Below are the minimum direct gap and mean nearest-neighbour distance of 16 crystals with the rock-salt structure, obtained from PW91 calculations in GPAW. The mean atomic mass is independent of the calculations, being determined by the formula.

\begin{tabular}{lrrr}
\hline
crystal & minimum direct gap (eV) & mean atomic mass (u) & mean nearest-neighbour distance (Å) \\
\hline
SrTe & 2.5 & 108 & 3.36 \\
MgO & 4.6 & 20 & 2.12 \\
PbSe & 0.4 & 143 & 3.10 \\
BaTe & 2.0 & 132 & 3.53 \\
NaI & 3.6 & 75 & 3.26 \\
PbS & 0.4 & 120 & 3.00 \\
CaS & 3.2 & 36 & 2.85 \\
PbTe & 0.8 & 167 & 3.27 \\
GaN & 2.2 & 42 & 2.14 \\
SrSe & 2.8 & 83 & 3.15 \\
CaSe & 3.0 & 60 & 2.98 \\
AlN & 5.4 & 20 & 2.04 \\
BaS & 2.3 & 85 & 3.22 \\
MgSe & 2.4 & 52 & 2.75 \\
BaSe & 2.2 & 108 & 3.33 \\
CaO & 4.1 & 28 & 2.42 \\
\hline
\end{tabular}

Among these crystals, the mean nearest-neighbour distance is largest for BaTe (3.53 Å) and smallest for AlN (2.04 Å). Crystals with a higher mean atomic mass tend to have a larger mean nearest-neighbour distance as well.

PbS is an exception: its mean atomic mass is higher than that of NaI (120 u against 75 u), yet its mean nearest-neighbour distance is smaller (3.00 Å against 3.26 Å). Moving down the group gives a steady rise in mean nearest-neighbour distance: PbS 3.00 Å, PbSe 3.10 Å, PbTe 3.27 Å.